For each of 7 films that contain silicon, the surface energy and work function were calculated using PBE as implemented in VASP, and the results are collected in the following table.

| crystal | crystal structure | film | surface energy (J/m²) | work function (eV) |
|---|---|---|---|---|
| W3Si5Ge(010) | Imm2 | 19.5 Å | 2.70 | 4.883 |
| SiSnC2(11-20) | P3m1 | 5.0 Å | 1.72 | 4.809 |
| CoSi(001) | P2_13 | 17.7 Å | 1.92 | 4.543 |
| ZrPtSi(010) | Pnma | 5.9 Å | 2.21 | 4.393 |
| NbSi2(100) | I4/mmm | 4.9 Å | 2.21 | 4.356 |
| CoNiSiGe(010) | Pmc2_1 | 11.8 Å | 1.86 | 4.295 |
| VSi2(0001) | P6_422 | 6.4 Å | 2.11 | 4.125 |

Within this set, the surface energy shows no systematic dependence on the work function. The values of work function span the interval between 4.125 eV, for VSi2(0001), and 4.883 eV, for W3Si5Ge(010).